## A table of transverse speed of sound and Poisson's ratio for crystals with the half-Heusler structure

Using GPAW 26.7.0 with r2SCAN, I calculated the transverse speed of sound and Poisson's ratio of 14 crystals with the half-Heusler structure, and these are the values. The mean atomic mass is taken from the formula and is not an output of the calculations.

```json
[
  {"crystal": "LiZnP", "transverse speed of sound (km/s)": 3.92, "mean atomic mass (u)": 34.4, "Poisson's ratio": 0.176},
  {"crystal": "LiGaGe", "transverse speed of sound (km/s)": 3.03, "mean atomic mass (u)": 49.8, "Poisson's ratio": 0.199},
  {"crystal": "ScNiSb", "transverse speed of sound (km/s)": 3.34, "mean atomic mass (u)": 75.1, "Poisson's ratio": 0.231},
  {"crystal": "YNiSb", "transverse speed of sound (km/s)": 2.95, "mean atomic mass (u)": 89.8, "Poisson's ratio": 0.242},
  {"crystal": "ScNiP", "transverse speed of sound (km/s)": 3.96, "mean atomic mass (u)": 44.9, "Poisson's ratio": 0.266},
  {"crystal": "ZrCoAs", "transverse speed of sound (km/s)": 3.44, "mean atomic mass (u)": 75.0, "Poisson's ratio": 0.268},
  {"crystal": "ZrCoP", "transverse speed of sound (km/s)": 3.73, "mean atomic mass (u)": 60.4, "Poisson's ratio": 0.281},
  {"crystal": "LuAuSn", "transverse speed of sound (km/s)": 2.08, "mean atomic mass (u)": 163.5, "Poisson's ratio": 0.283},
  {"crystal": "YPdSb", "transverse speed of sound (km/s)": 2.53, "mean atomic mass (u)": 105.7, "Poisson's ratio": 0.287},
  {"crystal": "YPtSb", "transverse speed of sound (km/s)": 2.36, "mean atomic mass (u)": 135.2, "Poisson's ratio": 0.289},
  {"crystal": "ScPtSb", "transverse speed of sound (km/s)": 2.52, "mean atomic mass (u)": 120.6, "Poisson's ratio": 0.291},
  {"crystal": "TiOsTe", "transverse speed of sound (km/s)": 2.56, "mean atomic mass (u)": 121.9, "Poisson's ratio": 0.323},
  {"crystal": "VFeSb", "transverse speed of sound (km/s)": 2.95, "mean atomic mass (u)": 76.2, "Poisson's ratio": 0.323},
  {"crystal": "TiRuTe", "transverse speed of sound (km/s)": 2.71, "mean atomic mass (u)": 92.2, "Poisson's ratio": 0.333}
]
```

The highest Poisson's ratio I found is that of TiRuTe (0.333). The lowest Poisson's ratio is that of LiZnP (0.176). Most crystals with a higher Poisson's ratio also have a higher mean atomic mass. TiRuTe and LuAuSn go against this. TiRuTe has the higher Poisson's ratio of the two (0.333 against 0.283), but its mean atomic mass of 92.2 u is lower than the 163.5 u of LuAuSn. With a Poisson's ratio of 0.281 for ZrCoP and 0.283 for LuAuSn, the two are close, yet the mean atomic mass differs clearly: 60.4 u against 163.5 u. Replacing one element by the next in its group, as in YNiSb 0.242, YPdSb 0.287, YPtSb 0.289, raises the Poisson's ratio at each step.